We calculated the band gap and mean nearest-neighbour distance of 11 crystals of space group Cmc2_1 with PBEsol, using VASP 6.6.1, and list them in the table. Unlike the other columns, the mean atomic mass is not calculated but taken from the chemical formula.

\begin{tabular}{lrrr}
\hline
crystal & mean atomic mass (u) & band gap (eV) & mean nearest-neighbour distance (Å) \\
\hline
BaMo2Se2O11 & 41.45 & 2.421 & 1.7973 \\
AlGa2P3 & 43.23 & 1.494 & 2.3542 \\
PdBi & 157.70 & 0.000 & 2.8503 \\
Y3ScO6 & 40.77 & 3.766 & 2.1202 \\
Sc2GaN3 & 33.61 & 0.918 & 2.0030 \\
Rb2Se3 & 81.57 & 0.635 & 2.8044 \\
Al3P2N & 26.15 & 1.813 & 2.0666 \\
Ba2InSbS5 & 74.62 & 1.067 & 2.6433 \\
La2ZrTiO7 & 48.08 & 3.035 & 2.0355 \\
K2Se3 & 63.02 & 0.633 & 2.7638 \\
Ag5SbS4 & 78.94 & 0.625 & 2.4737 \\
\hline
\end{tabular}

Crystals with a larger mean nearest-neighbour distance tend to have a smaller band gap. One exception is Y3ScO6, which has a larger mean nearest-neighbour distance than Sc2GaN3 (2.1202 Å against 2.0030 Å) but a larger band gap (3.766 eV against 0.918 eV).